# Point defects in crystals that contain boron: outward shift of the neighbours and defect formation energy

Each of the 8 point defects in crystals that contain boron below appears with its outward shift of the neighbours and defect formation energy, computed with SevenNet-0 in SevenNet 0.13.0.

```
crystal   crystal structure                                     defect  mean outward shift of neighbours (Å)  defect formation energy (eV)
InBP2                   R3m  P vacancy (4-fold site), cell of 27 atoms                                  0.55                          −1.4
WB2                P6_3/mmc  B vacancy (site 3 of 3), cell of 47 atoms                                 −0.03                           0.2
Ni2B                 I4/mcm               Ni vacancy, cell of 23 atoms                                 −0.04                           0.7
InB2AsP2              I-4m2          B-on-P antisite, cell of 30 atoms                                 −0.12                           1.4
YNi2B2C              I4/mmm                B vacancy, cell of 29 atoms                                  0.02                           2.3
AlB2N3               Cmc2_1               Al vacancy, cell of 47 atoms                                  0.09                           6.1
InBO3                  R-3c                B vacancy, cell of 39 atoms                                 −0.06                          10.2
LuScB2O6                R-3               Lu vacancy, cell of 39 atoms                                  0.16                          14.0
```

The defect formation energy ranges from −1.4 eV for the P vacancy in InBP2 to 14.0 eV for the Lu vacancy in LuScB2O6. Sorting the entries by outward shift of the neighbours gives no recognizable pattern in the defect formation energy.

Only neutral defects are considered. The energies take the pure elements as the source and sink of exchanged atoms.